**Computed mean nearest-neighbour distance and formation energy for crystals that contain niobium**

The table below holds the mean nearest-neighbour distance and formation energy of 17 crystals that contain niobium, obtained from TM calculations performed in VASP 6.6.1.

```json
[
  {"crystal": "RbKNb2O6 (I4mm)", "mean nearest-neighbour distance (Å)": 2.102, "formation energy (eV/atom)": -2.612},
  {"crystal": "NbAuN2 (R-3m)", "mean nearest-neighbour distance (Å)": 2.064, "formation energy (eV/atom)": -0.340},
  {"crystal": "Nb3Ge (Pm-3n)", "mean nearest-neighbour distance (Å)": 2.637, "formation energy (eV/atom)": -0.397},
  {"crystal": "NbAlCo2 (Heusler)", "mean nearest-neighbour distance (Å)": 2.559, "formation energy (eV/atom)": -0.472},
  {"crystal": "NbNi (Pmma)", "mean nearest-neighbour distance (Å)": 2.613, "formation energy (eV/atom)": -0.139},
  {"crystal": "NbInO4 (P2/c)", "mean nearest-neighbour distance (Å)": 1.956, "formation energy (eV/atom)": -2.367},
  {"crystal": "NbCo2 (cubic Laves)", "mean nearest-neighbour distance (Å)": 2.492, "formation energy (eV/atom)": -0.150},
  {"crystal": "Ti7NbC4 (R3m)", "mean nearest-neighbour distance (Å)": 2.106, "formation energy (eV/atom)": -0.708},
  {"crystal": "NbCo2Ag (Heusler)", "mean nearest-neighbour distance (Å)": 2.588, "formation energy (eV/atom)": 0.153},
  {"crystal": "Nb4Al3 (P6/mmm)", "mean nearest-neighbour distance (Å)": 2.625, "formation energy (eV/atom)": -0.302},
  {"crystal": "HfTa2NbN4 (Pmm2)", "mean nearest-neighbour distance (Å)": 2.223, "formation energy (eV/atom)": -1.318},
  {"crystal": "NbCu2Pt (P4/mmm)", "mean nearest-neighbour distance (Å)": 2.667, "formation energy (eV/atom)": 0.018},
  {"crystal": "TaNbN2 (Pmma)", "mean nearest-neighbour distance (Å)": 2.204, "formation energy (eV/atom)": -1.228},
  {"crystal": "NbCo2Ir (Heusler)", "mean nearest-neighbour distance (Å)": 2.585, "formation energy (eV/atom)": -0.062},
  {"crystal": "NbTe4 (P4/mcc)", "mean nearest-neighbour distance (Å)": 2.875, "formation energy (eV/atom)": -0.407},
  {"crystal": "HfNbN2 (Pmm2)", "mean nearest-neighbour distance (Å)": 2.245, "formation energy (eV/atom)": -1.370},
  {"crystal": "TiNbSi4 (Amm2)", "mean nearest-neighbour distance (Å)": 2.501, "formation energy (eV/atom)": -0.657}
]
```

The formation energy spans from -2.612 eV/atom for RbKNb2O6 to 0.153 eV/atom for NbCo2Ag. In most cases, the mean nearest-neighbour distance is larger where the formation energy is higher. NbCo2Ir departs from this trend: its formation energy of -0.062 eV/atom exceeds the -0.407 eV/atom of NbTe4, yet its mean nearest-neighbour distance of 2.585 Å is smaller than the 2.875 Å of NbTe4. Another counterexample involves NbAuN2 and HfNbN2. Although NbAuN2 has the higher formation energy of the two (-0.340 eV/atom against -1.370 eV/atom), its mean nearest-neighbour distance of 2.064 Å is smaller than the value of 2.245 Å for HfNbN2. A mean formation energy of -0.133 eV/atom is found for the 4 crystals that contain cobalt, against -0.910 eV/atom for all others.